For 10 crystals that contain nickel, the volume per atom, formation energy and maximum atomic spin moment given here were calculated with PBE, using VASP 6.6.1. Unlike the other columns, the mean atomic mass is obtained from the formula alone and not from the calculations.

```
crystal,structure,volume per atom (Å³),formation energy (eV/atom),mean atomic mass (u),max. spin moment of an atom (μB)
Mn4CoNi2Pt,P4mm,12.99,-0.113,73.9,3.7
Mg4MnNi,P6_222,18.50,0.047,35.1,3.5
Fe3Ni7Pt2,Pmmm,12.04,-0.135,80.7,3.0
Ni4PdPt,R-3m,13.44,0.306,89.4,0.5
La3Co2Ni11Si2,Cmmm,14.44,-0.368,68.7,0.3
Ga3Ni8Re4Ge,R-3m,12.75,0.150,93.5,0.0
Ni21Sn2P6,Fm-3m,11.77,-0.419,57.1,0.0
BaNi9P5,P6_3/mmc,13.31,-0.681,54.7,0.0
Ta4NiSi,P4/mcc,16.00,-0.408,135.1,0.0
Ti2CoNi2As4,Cmce,14.49,-0.400,63.5,0.0
```

Comparing the volume per atom with the mean atomic mass across the table reveals no evident trend. The volume per atom ranges from 11.77 Å³ for Ni21Sn2P6 to 18.50 Å³ for Mg4MnNi.